Comparing gap between filled and empty levels, defect formation energy and maximum shift of a host atom in oxygen interstitials

The table below lists the gap between filled and empty levels, defect formation energy and maximum shift of a host atom of 8 oxygen interstitials. All values were calculated with r2SCAN in the unnamed code.

```
crystal,crystal structure,defect,gap between filled and empty levels (eV),defect formation energy (eV),max. shift of a host atom (Å)
SiGe3O8,C2,"O interstitial, cell of 25 atoms",3.674,2.012,0.67
Be4Se3S,P-43m,"O interstitial, cell of 65 atoms",2.722,-0.281,0.65
Zn3CdSn2O8,Pm,"O interstitial, cell of 29 atoms",1.341,1.507,0.68
LiLa2FeO6,R-3,"O interstitial, cell of 41 atoms",1.100,1.938,0.52
NaZnAs,P4/nmm,"O interstitial, cell of 25 atoms",0.833,-1.548,0.53
Hf2GeSnO8,Immm,"O interstitial, cell of 37 atoms",3.078,1.583,0.61
La2O3,Ia-3,"O interstitial, cell of 41 atoms",3.795,6.431,1.21
CsCaH3,R-3m,"O interstitial, −1% biaxial strain in the (111) plane, cell of 46 atoms",3.461,-3.817,1.04
```

There is a tendency in the table: where the gap between filled and empty levels is larger, the maximum shift of a host atom is usually larger as well. It is a tendency, not a strict law, so some crystals may not follow it. The O interstitial in Hf2GeSnO8 does not follow this pattern. Its gap between filled and empty levels of 3.078 eV is larger than the 1.341 eV of the O interstitial in Zn3CdSn2O8, yet its maximum shift of a host atom, 0.61 Å, is smaller than that of the O interstitial in Zn3CdSn2O8 (0.68 Å). The maximum shift of a host atom spans a range from 0.52 Å for the O interstitial in LiLa2FeO6 up to 1.21 Å for the O interstitial in La2O3. These are the smallest and largest values in the table.

For these defects, which are all neutral, the energies are based on exchanging atoms with the pure elements.